We calculate the density and minimum direct gap of 10 crystals of space group Cm with GFN1-xTB in tblite and collect the values in the table below.

| crystal | density (g/cm³) | minimum direct gap (eV) |
|---|---|---|
| Si7Ge8Sn | 3.9 | 0.58 |
| Si4Ge | 2.7 | 0.81 |
| W3MoSe5S3 | 8.6 | 1.61 |
| HfTi3Se8 | 5.7 | 0.22 |
| W4SeS7 | 8.3 | 1.91 |
| B7SbN8 | 2.9 | 1.66 |
| B2AsP | 4.2 | 2.24 |
| Si9Ge5 | 3.2 | 0.66 |
| B6P5N | 3.0 | 2.50 |
| AlB3P2N2 | 3.0 | 0.84 |

The density ranges from 2.7 g/cm³ for Si4Ge to 8.6 g/cm³ for W3MoSe5S3. The table reveals no clear link between the density and the minimum direct gap. We split the table: the 3 crystals that contain selenium average 7.5 g/cm³ in density, the others 3.3 g/cm³.